Calculated band gaps of crystals that contain yttrium

For 17 crystals that contain yttrium, the band gaps given below were calculated with mBJ, using VASP. Structural relaxation preceded these calculations and was performed with PBEsol. The mean atomic mass given in the table derives from the formula alone.

\begin{tabular}{lrrr}
\hline
crystal & structure & mean atomic mass (u) & band gap (eV) \\
\hline
YScGaN3 & Imm2 & 41 & 1.9 \\
Lu3YO6 & R3 & 71 & 6.9 \\
Y4P2O3 & P-6m2 & 52 & 0.0 \\
Y2O3 & P-3m1 & 45 & 5.6 \\
YScAl2O6 & I-42m & 28 & 4.2 \\
YScGa2O6 & R3 & 37 & 5.6 \\
Y3Si6N11 & P4bm & 29 & 4.1 \\
YTaGe2O6 & Fm-3m & 51 & 2.2 \\
YScN2 & Cm & 40 & 1.0 \\
YGaO3 & P3m1 & 41 & 3.5 \\
KYHf2O6 & Amm2 & 58 & 5.5 \\
LaYAl2O6 & P4/mmm & 38 & 4.2 \\
YSc2N3 & Immm & 37 & 1.0 \\
Y3AlN4 & P-43m & 44 & 1.9 \\
Y3GaN4 & P3m1 & 49 & 1.8 \\
LaYO3 & P2\_1/m & 55 & 5.0 \\
Y2HfGeO7 & Cm & 49 & 6.7 \\
\hline
\end{tabular}

Of the crystals listed, Lu3YO6 has the largest band gap (6.9 eV) and Y4P2O3 the smallest (0.0 eV). Among the crystals listed, the band gap gives no clear indication of the mean atomic mass.